Computed band gaps for a set of crystals that contain scandium

The table lists the band gaps of 13 crystals that contain scandium, calculated with PBE in CP2K. The geometries come from a prior relaxation with PBEsol. The mean atomic mass column follows directly from each formula.

```
crystal	mean atomic mass (u)	band gap (eV)
LuMgScGe2 (Cmmm)	77.9	0.00
ScNbNi2 (Pm)	63.8	0.00
ScHfCu2 (P4/mmm)	87.6	0.00
Sc2PtSnO6 (P-6m2)	50.0	0.00
Sc2PdSnO6 (P-6m2)	41.1	0.00
Sc4AlN5 (R-3m)	27.7	0.15
Sc5AlN6 (C2/m)	28.0	0.15
ScAuSn (half-Heusler)	120.2	0.21
YSc3InN5 (Imm2)	40.9	0.64
Sc5Ga2N7 (C2/m)	33.0	0.67
Sr4Sc2TaNbO12 (I4/mmm)	45.3	1.14
Sr2ScTaO6 (P4/mmm)	49.7	1.49
ScNbPb2O6 (Pmm2)	64.8	2.28
```

Sorting by band gap gives no recognisable order in mean atomic mass. The mean band gap is 1.14 eV among the 3 crystals that contain niobium and 0.33 eV among the rest. Whether each of these crystals can be made is not shown by such calculations. Some of them exist only on paper.